Calculated band gaps of crystals of space group R3m

For 17 crystals of space group R3m, the table lists band gaps as calculated at the HSE06 level in the unnamed plane-wave code. All structures used here had first been relaxed with PBE. The mean atomic mass needs no calculation. I derived it from the formula of each crystal.

```
crystal     band gap (eV)  mean atomic mass (u)
AlBiO3               3.93                 56.79
Hg5Te2S3             0.00                135.43
MgSiN2               2.72                 20.10
ZnGeN2               0.33                 41.51
SiGe4SnN8            2.67                 39.24
Mg2HgGeO4            0.00                 48.23
GaInAsN              0.00                 68.37
Zn2Ga2CdO6           1.92                 43.51
GaInSbAs             0.00                 95.31
In4SbAsP2            0.00                 89.74
KBrO3                5.60                 33.40
ZnAlInO4             3.45                 38.74
Ga2SbAs              0.00                 84.03
V2MnCoSb2            1.12                 76.55
Al4SbAsP2            0.97                 45.82
ScAlMgO4             5.90                 22.89
Ga2CO                0.00                 41.86
```

- Crystals with a larger band gap mostly have a lower mean atomic mass.
- V2MnCoSb2 and Ga2CO go against this: V2MnCoSb2 has the larger band gap of the two (1.12 eV against 0.00 eV), yet its mean atomic mass is higher (76.55 u against 41.86 u).
- The 4 crystals that contain aluminium have a mean band gap of 3.56 eV, against 1.10 eV for the others.